## Density, mean nearest-neighbour distance, formation energy and band gap for a set of crystals that contain magnesium

We report the density, mean nearest-neighbour distance, formation energy and band gap of 7 crystals that contain magnesium. The values were obtained from PBE calculations in VASP. Volumes obtained with PBE are usually slightly larger than measured volumes. As a result, the densities are slightly too low.

```json
[
  {"crystal": "MgPb", "structure": "Pmma", "density (g/cm³)": 7.2, "mean nearest-neighbour distance (Å)": 3.2550, "formation energy (eV/atom)": -0.04, "band gap (eV)": 0.000},
  {"crystal": "MgCd3", "structure": "Cu3Au type", "density (g/cm³)": 6.8, "mean nearest-neighbour distance (Å)": 3.1507, "formation energy (eV/atom)": -0.06, "band gap (eV)": 0.000},
  {"crystal": "Mg4CuBi2Sb3", "structure": "Pm", "density (g/cm³)": 5.2, "mean nearest-neighbour distance (Å)": 2.7933, "formation energy (eV/atom)": -0.06, "band gap (eV)": 0.000},
  {"crystal": "Ba3Mg2Bi3", "structure": "P-4m2", "density (g/cm³)": 5.6, "mean nearest-neighbour distance (Å)": 3.4874, "formation energy (eV/atom)": -0.46, "band gap (eV)": 0.000},
  {"crystal": "MgHg3O4", "structure": "P3m1", "density (g/cm³)": 8.6, "mean nearest-neighbour distance (Å)": 2.1448, "formation energy (eV/atom)": -0.75, "band gap (eV)": 0.000},
  {"crystal": "Mg3Cd3Cu2O8", "structure": "Pmm2", "density (g/cm³)": 6.1, "mean nearest-neighbour distance (Å)": 2.0893, "formation energy (eV/atom)": -1.45, "band gap (eV)": 0.000},
  {"crystal": "MgIn2O4", "structure": "I4/mmm", "density (g/cm³)": 6.3, "mean nearest-neighbour distance (Å)": 1.9769, "formation energy (eV/atom)": -1.46, "band gap (eV)": 0.000}
]
```

In most cases, the crystals with the larger mean nearest-neighbour distance also have the higher formation energy. Ba3Mg2Bi3 and MgCd3 run against this tendency. Ba3Mg2Bi3 has the larger mean nearest-neighbour distance of the two (3.4874 Å against 3.1507 Å), yet its formation energy is lower (−0.46 eV/atom against −0.06 eV/atom).